Calculated density, band gap and mean nearest-neighbour distance for crystals that contain oxygen

Using Quantum ESPRESSO with AM05, the density, band gap and mean nearest-neighbour distance were calculated for 10 crystals that contain oxygen, and the results are collected in the table below. The mean atomic mass is included for comparison. It is found from the formula rather than from the calculations.

```
crystal,structure,density (g/cm³),band gap (eV),mean atomic mass (u),mean nearest-neighbour distance (Å)
Mg3ZnO4,Pmmm,4.414,2.860,25,2.110
MgIn2O4,spinel,5.876,1.944,45,2.079
HfSnO4,P-4m2,8.878,1.925,60,2.031
LaCoO3,R-3c,7.545,0.000,49,2.012
Li2O,antifluorite,2.033,4.915,10,1.994
ZnO,P4_2/mnm,5.449,0.754,41,1.941
LiNbO3,R3m,3.951,2.759,30,1.896
ReO3,ReO3 type,7.337,0.000,59,1.878
GeO2,I4_1/amd,5.474,2.283,35,1.875
GeO2,P3_221,4.133,3.362,35,1.756
```

Crystals with a higher mean atomic mass mostly have a smaller band gap, although this is a tendency and not a strict rule. HfSnO4 departs from this tendency: its mean atomic mass is higher than that of LaCoO3 (60 u against 49 u), yet its band gap is larger (1.925 eV against 0.000 eV).